The table below lists the change in volume per atom and distance to the site's neighbours of 6 barium-doped crystals that contain phosphorus. All values were calculated with PET-OMat-S in UPET.

```
crystal	crystal structure	defect	change in volume (%)	mean distance to neighbours (Å)
K2PH4N	Pm	Ba-doped, cell of 32 atoms	-1.780	3.2940
YP	rock salt	Ba-doped, cell of 32 atoms	2.950	3.0058
Na2Ge3P3	C2/m	Ba-doped, cell of 32 atoms	2.407	3.4970
Sr4Sn2BiSbP4	I4mm	Ba-doped, cell of 24 atoms	1.453	3.2616
Na2PS3	C2/m	Ba-doped, cell of 36 atoms	3.637	3.1224
K4ZnAsP	R3m	Ba-doped, cell of 28 atoms	0.424	3.7592
```

When the crystals are compared in pairs, the one with the larger change in volume per atom usually has the smaller distance to the site's neighbours. The trend does not hold everywhere. Compared with Ba-doped K2PH4N, Ba-doped Na2Ge3P3 has a larger change in volume per atom (2.407 % against -1.780 %), but its distance to the site's neighbours is larger (3.4970 Å against 3.2940 Å). For Ba-doped K4ZnAsP, the distance to the site's neighbours is largest in the table, at 3.7592 Å. For Ba-doped YP, it is smallest, at 3.0058 Å.